This table gives calculated values of the density of states near the Fermi level and work function for 6 films that contain phosphorus, obtained with RPBE in VASP. The structures used here come from an earlier relaxation with PBE.

```
crystal	crystal structure	film	DOS within 0.2 eV of the Fermi level (states/eV per atom)	work function (eV)
MnP(001)	–	9 Å, P at the surface	0.616	4.81
Mn3AsP2(001)	–	9 Å, As at the surface	0.691	4.69
Mn3SbP2(001)	–	9 Å, Sb at the surface	0.644	4.65
Ta2AsP(010)	Imm2	8.5 Å	0.663	4.59
MoP(11-20)	WC type	11.4 Å	0.701	4.46
Mn3BP2(001)	–	9 Å, B at the surface	0.763	4.44
```

Sorted by work function, the crystals fall roughly into the reverse order by density of states near the Fermi level. A larger work function usually comes with a lower density of states near the Fermi level. The tendency does not hold for Mn3AsP2(001) and Mn3SbP2(001). The work function of Mn3AsP2(001), 4.69 eV, is larger than that of Mn3SbP2(001), 4.65 eV, but its density of states near the Fermi level, 0.691 states/eV per atom, is higher than the 0.644 states/eV per atom of Mn3SbP2(001). Of the crystals listed, MnP(001) has the largest work function, 4.81 eV, and Mn3BP2(001) has the smallest, 4.44 eV.